For 13 films that contain lithium, the band gap, electron affinity, mean nearest-neighbour distance and ionisation energy were calculated with PBE, using VASP 6.6.1, and are collected in the table below.

```
crystal	crystal structure	film	band gap (eV)	electron affinity (eV)	mean nearest-neighbour distance (Å)	ionisation energy (eV)
Li5Zn7Cu2P7(110)	–	14 Å, Cu at the surface	0.58	4.101	2.44	4.679
Li3Be5Ag2As5(100)	–	9 Å, Ag at the surface	0.47	4.005	2.36	4.470
Li2ZrO3(010)	C2/c	9.1 Å	3.05	2.404	1.94	5.455
Li2AgSb(100)	Cmcm	12.1 Å	0.41	2.938	2.76	3.346
Li2O(110)	antifluorite	4.9 Å	2.98	1.738	1.95	4.717
Li2CN2(100)	I4/mmm	7.4 Å	3.56	1.396	1.55	4.952
Li2Se(110)	antifluorite	4.3 Å	3.17	2.027	2.51	5.197
LiBC(11-20)	P6_3/mmc	4.1 Å	0.26	3.554	1.69	3.813
Li2SO4(100)	P2_1/c	8.1 Å	5.83	1.343	1.61	7.171
Li4IN(11-20)	R-3m	3.9 Å	1.37	2.137	2.07	3.511
Cs2LiCl3(110)	Cmcm	8.4 Å	4.29	0.992	2.68	5.283
LiF(110)	rock salt	12.9 Å	6.10	1.092	1.97	7.197
LiAgF2(100)	Pmn2_1	4.7 Å	1.73	4.164	1.95	5.898
```

As a tendency, a higher ionisation energy goes with a larger band gap. A few crystals may depart from it. An exception can be seen in LiAgF2(100) and Li2CN2(100). With an ionisation energy of 5.898 eV against 4.952 eV, LiAgF2(100) has the higher ionisation energy, and still its band gap is smaller: 1.73 eV against 3.56 eV for Li2CN2(100).